### Formation energy, Poisson's ratio and elastic constant C12 computed for crystals of four elements

For 7 crystals of four elements, the formation energy, Poisson's ratio and elastic constant C12 given below were obtained from MACE-MPA-0 calculations performed with MACE 0.3.16.

| crystal | formation energy (eV/atom) | Poisson's ratio | C12 (GPa) |
|---|---|---|---|
| ZrNb2WN4 (P3m1) | -0.99 | 0.304 | 183.0 |
| YGaIn2O6 (R3) | -2.23 | 0.324 | 135.6 |
| Y2SnPbO6 (R-3) | -2.53 | 0.315 | 106.3 |
| ScAl3Cd2O8 (R-3m) | -2.65 | 0.322 | 101.4 |
| Fe2CoNi4Pd (P4/mmm) | -0.05 | 0.299 | 92.0 |
| ScInBi2O6 (R3) | -2.03 | 0.307 | 88.0 |
| ZnSiCS (P3m1) | -0.11 | 0.307 | 65.2 |

In general, a higher Poisson's ratio is accompanied by a lower formation energy. Not all crystals follow this pattern. The Poisson's ratio is higher for YGaIn2O6 (0.324) than for Y2SnPbO6 (0.315), whereas the formation energy of YGaIn2O6 (-2.23 eV/atom) is higher than that of Y2SnPbO6 (-2.53 eV/atom). The formation energy ranges from -2.65 eV/atom for ScAl3Cd2O8 to -0.05 eV/atom for Fe2CoNi4Pd.